The table below lists the estimated Vickers hardness, transverse speed of sound and bulk modulus of 12 crystals that contain arsenic, calculated at the PET-OMat-S level with UPET.

```json
[
  {"crystal": "In5Sb3As2", "structure": "R3m", "estimated Vickers hardness (GPa)": 2.8, "transverse speed of sound (km/s)": 1.859, "bulk modulus (GPa)": 39.81},
  {"crystal": "B3SbAsP", "structure": "P3m1", "estimated Vickers hardness (GPa)": 15.7, "transverse speed of sound (km/s)": 4.611, "bulk modulus (GPa)": 121.61},
  {"crystal": "Al7As3P4", "structure": "R3m", "estimated Vickers hardness (GPa)": 6.5, "transverse speed of sound (km/s)": 3.861, "bulk modulus (GPa)": 74.89},
  {"crystal": "Al4In2As5P", "structure": "Cm", "estimated Vickers hardness (GPa)": 5.3, "transverse speed of sound (km/s)": 2.910, "bulk modulus (GPa)": 62.63},
  {"crystal": "AlGaIn2AsP3", "structure": "Pmm2", "estimated Vickers hardness (GPa)": 5.4, "transverse speed of sound (km/s)": 2.907, "bulk modulus (GPa)": 64.30},
  {"crystal": "Al2Ga3Sb2As2P", "structure": "Cm", "estimated Vickers hardness (GPa)": 5.3, "transverse speed of sound (km/s)": 2.802, "bulk modulus (GPa)": 56.51},
  {"crystal": "Al5Ga2InAs2P6", "structure": "P1", "estimated Vickers hardness (GPa)": 6.3, "transverse speed of sound (km/s)": 3.501, "bulk modulus (GPa)": 72.87},
  {"crystal": "GaB3Sb2AsP", "structure": "Pm", "estimated Vickers hardness (GPa)": 9.3, "transverse speed of sound (km/s)": 3.412, "bulk modulus (GPa)": 91.97},
  {"crystal": "Ga4In2As3P3", "structure": "P1", "estimated Vickers hardness (GPa)": 5.4, "transverse speed of sound (km/s)": 2.756, "bulk modulus (GPa)": 61.04},
  {"crystal": "InBAs2", "structure": "P-4m2", "estimated Vickers hardness (GPa)": 5.2, "transverse speed of sound (km/s)": 2.514, "bulk modulus (GPa)": 74.24},
  {"crystal": "Al2SbAs", "structure": "P-4m2", "estimated Vickers hardness (GPa)": 4.9, "transverse speed of sound (km/s)": 2.903, "bulk modulus (GPa)": 57.41},
  {"crystal": "In7As3P4", "structure": "R3m", "estimated Vickers hardness (GPa)": 4.4, "transverse speed of sound (km/s)": 2.422, "bulk modulus (GPa)": 53.03}
]
```

The data suggest that the estimated Vickers hardness is generally higher for crystals with a higher bulk modulus. InBAs2 and Ga4In2As3P3 are an exception: the bulk modulus of InBAs2 is higher (74.24 GPa against 61.04 GPa), but its estimated Vickers hardness of 5.2 GPa is lower than that of Ga4In2As3P3 (5.4 GPa). Averaged over the 3 crystals that contain boron, the bulk modulus is 95.94 GPa. For the others the mean is 60.28 GPa.